## Films with (11-20) faces: minimum direct gap, ionisation energy and electron affinity

The 12 films with (11-20) faces in the following table are characterised by their minimum direct gap, ionisation energy and electron affinity, each value being the result of a calculation with HISS in the unnamed plane-wave code. All structures had first been relaxed with HSE06, and the present calculations were carried out on these relaxed structures.

| crystal | crystal structure | film | minimum direct gap (eV) | ionisation energy (eV) | electron affinity (eV) |
|---|---|---|---|---|---|
| SrTa2O6(11-20) | P-31m | 10.6 Å | 6.69 | 9.4 | 2.709 |
| MgTiO3(11-20) | R3c | 10.1 Å | 5.35 | 8.7 | 3.380 |
| Y2ZnNiO6(11-20) | R-3 | 5.4 Å | 2.73 | 8.0 | 5.381 |
| Zn2Cd2SeS3(11-20) | R3m | 6.0 Å | 3.27 | 6.8 | 3.497 |
| ZnSe(11-20) | R3m | 6.0 Å | 3.51 | 6.7 | 3.225 |
| InHgPSe(11-20) | R3m | 10.5 Å | 1.76 | 6.0 | 4.256 |
| In4AsP3(11-20) | P3m1 | 8.4 Å | 2.38 | 6.0 | 3.603 |
| ZnInAsSe(11-20) | R3m | 12.5 Å | 2.05 | 5.9 | 3.860 |
| MgZn2P2(11-20) | P-3m1 | 9.8 Å | 1.69 | 5.1 | 3.603 |
| ZrZnN2(11-20) | P3m1 | 4.9 Å | 3.35 | 4.9 | 1.741 |
| SrMg2As2(11-20) | P-3m1 | 17.6 Å | 2.26 | 4.8 | 2.567 |
| RbGaSbH(11-20) | P3m1 | 6.5 Å | 1.78 | 4.2 | 2.466 |

Of the crystals listed, SrTa2O6(11-20) has the largest minimum direct gap, 6.69 eV, and MgZn2P2(11-20) the smallest, at 1.69 eV. A tendency can be seen between the two properties, in that a larger minimum direct gap usually comes with a higher ionisation energy.

The tendency does not hold everywhere. Compared with InHgPSe(11-20), ZrZnN2(11-20) has the larger minimum direct gap (3.35 eV against 1.76 eV) but an ionisation energy that is lower, 4.9 eV against 6.0 eV. The comparison of ZnSe(11-20) with Y2ZnNiO6(11-20) also runs against the trend. With a minimum direct gap of 3.51 eV, ZnSe(11-20) exceeds the 2.73 eV of Y2ZnNiO6(11-20) and thus has the larger minimum direct gap, but its ionisation energy (6.7 eV) is lower than the value of 8.0 eV obtained for Y2ZnNiO6(11-20). The 3 crystals that contain oxygen have a mean minimum direct gap of 4.92 eV, whereas the others average 2.45 eV.